Results for crystals that contain caesium: volume per atom and minimum direct gap

The table below lists the volume per atom and minimum direct gap I have calculated so far for 9 crystals that contain caesium, using PBE in VASP. I list the mean atomic mass for reference. It comes from the chemical formula, not from the calculations.

| crystal | volume per atom (Å³) | mean atomic mass (u) | minimum direct gap (eV) |
|---|---|---|---|
| CsClO3 (Pmn2_1) | 21.3 | 43 | 5.3 |
| CsGeBr3 (cubic perovskite) | 35.6 | 89 | 0.8 |
| CsAuSe (Cmcm) | 39.5 | 136 | 1.8 |
| CsI (rock salt) | 60.7 | 130 | 3.9 |
| CsSnF3 (cubic perovskite) | 22.1 | 62 | 1.7 |
| CsGeI3 (P4/mbm) | 43.3 | 117 | 0.6 |
| Cs2ScCuI6 (Fm-3m) | 39.9 | 114 | 1.7 |
| CsScTeSe (Pmm2) | 44.4 | 96 | 1.7 |
| CsAlH4 (Cmc2_1) | 17.3 | 27 | 2.8 |

I find the largest volume per atom for CsI, at 60.7 Å³, and the smallest volume per atom for CsAlH4, at 17.3 Å³. As far as I can see, the volume per atom tends to follow the mean atomic mass: where the mean atomic mass is higher, the volume per atom is usually larger too. The trend fails for CsAuSe and CsScTeSe. CsAuSe leads in mean atomic mass, 136 u to 96 u, and yet its volume per atom of 39.5 Å³ is smaller than the 44.4 Å³ of CsScTeSe. Among the crystals that contain iodine, 3 in all, the volume per atom averages 48.0 Å³, against 30.0 Å³ for the others.